Calculated formation energy and effective electron mass of crystals that contain silver

The table gives the formation energy and effective electron mass of 12 crystals that contain silver, all of which I computed at the PBE level using Quantum ESPRESSO 7.5. Whether all of these crystals can actually be made is not addressed by the calculations, and some of them exist only on paper.

<table>
<tr><th>crystal</th><th>structure</th><th>formation energy (eV/atom)</th><th>electron mass (mₑ)</th></tr>
<tr><td>ScAgF4</td><td>R-3m</td><td>-2.885</td><td>0.662</td></tr>
<tr><td>Nb4AgBiO12</td><td>P-1</td><td>-2.234</td><td>3.603</td></tr>
<tr><td>LiNb2AgO6</td><td>R3</td><td>-2.176</td><td>2.004</td></tr>
<tr><td>NaTiAgWO6</td><td>R3</td><td>-2.057</td><td>1.219</td></tr>
<tr><td>NbAgWO6</td><td>R3</td><td>-1.967</td><td>0.928</td></tr>
<tr><td>LiAgF2</td><td>Pmn2_1</td><td>-1.931</td><td>0.730</td></tr>
<tr><td>Na7AgO4</td><td>R-3m</td><td>-0.899</td><td>0.443</td></tr>
<tr><td>NaLiAg8Cl10</td><td>P-1</td><td>-0.724</td><td>0.303</td></tr>
<tr><td>In2Ag2IBr2Cl</td><td>P4mm</td><td>-0.528</td><td>0.411</td></tr>
<tr><td>AgCl</td><td>rock salt</td><td>-0.459</td><td>0.270</td></tr>
<tr><td>CuAgCl2</td><td>R3m</td><td>-0.422</td><td>0.199</td></tr>
<tr><td>Li7AgAuN3</td><td>R3m</td><td>-0.290</td><td>0.213</td></tr>
</table>

I find the highest formation energy for Li7AgAuN3 and the lowest for ScAgF4, at -0.290 eV/atom and -2.885 eV/atom respectively. Crystals with a higher formation energy tend to have a smaller effective electron mass. An exception is found for NaTiAgWO6 and ScAgF4: the formation energy of NaTiAgWO6 is higher (-2.057 eV/atom against -2.885 eV/atom), yet its effective electron mass is larger (1.219 mₑ against 0.662 mₑ). The mean formation energy is -0.533 eV/atom for the 4 crystals that contain chlorine and -1.805 eV/atom for those that do not.